Calculations with PBE in GPAW 26.7.0 provide the density of states near the Fermi level and change in volume per atom of the 8 point defects in crystals that contain germanium gathered in the table below.

```
crystal     crystal structure                                           defect  DOS within 0.4 eV of the Fermi level (states/eV per atom)  change in volume (%)
Si4GeC3                 P-43m                                         6.25% Ga                                                        0.2                 0.848
Ti4Si3Ge                 P2/m  8.33% Al, −1% biaxial strain in the (001) plane                                                        0.6                 0.446
ZrTiSi2Ge2                 P2                                         16.7% Hf                                                        0.4                 0.959
WGe2                   I4/mmm                                           20% Ta                                                        0.3                 1.271
GeSn                   P4/nmm                       As-doped, cell of 32 atoms                                                        0.5                -1.606
Si2Ge3C                  P3m1                       Ga-doped, cell of 24 atoms                                                        0.1                 0.621
MoSiGe                   Cmcm                                          8.33% W                                                        0.2                 0.044
Si2GeC                    R3m                                            25% P                                                        0.2                -0.937
```

Of the crystals listed, WGe2 with 20% Ta has the largest change in volume per atom, 1.271 %, and As-doped GeSn the smallest, at -1.606 %. In this table the change in volume per atom does not follow the density of states near the Fermi level in any evident manner.